The table below lists the density, mean nearest-neighbour distance and lattice parameter c of 6 crystals of space group Cmmm that contain nitrogen, calculated at the r2SCAN+SOC level with the unnamed code. The mean atomic mass column comes from the formula alone and involves no calculation.

```
crystal  density (g/cm³)  mean nearest-neighbour distance (Å)   c (Å)  mean atomic mass (u)
Sc3AlN4              4.2                                 2.17  3.1105                    27
Sc3GaN4              4.9                                 2.19  3.1349                    33
Sc3InN4              5.4                                 2.25  3.2157                    38
ZrHfN               10.0                                 2.24  3.2737                    95
ZrHf2N              10.9                                 2.23  3.1974                   116
Hf2TaN              14.2                                 2.20  3.0712                   138
```

Crystals whose lattice parameter c is larger mostly show a larger mean nearest-neighbour distance as well. This does not hold for every pair. Sc3AlN4 has the larger lattice parameter c (3.1105 Å against 3.0712 Å for Hf2TaN), yet its mean nearest-neighbour distance is smaller: 2.17 Å against 2.20 Å. At the top of the range for lattice parameter c is ZrHfN, with 3.2737 Å. At the bottom is Hf2TaN, with 3.0712 Å. The series Sc3AlN4 3.1105 Å, Sc3GaN4 3.1349 Å, Sc3InN4 3.2157 Å moves one element down its group, and the lattice parameter c rises throughout.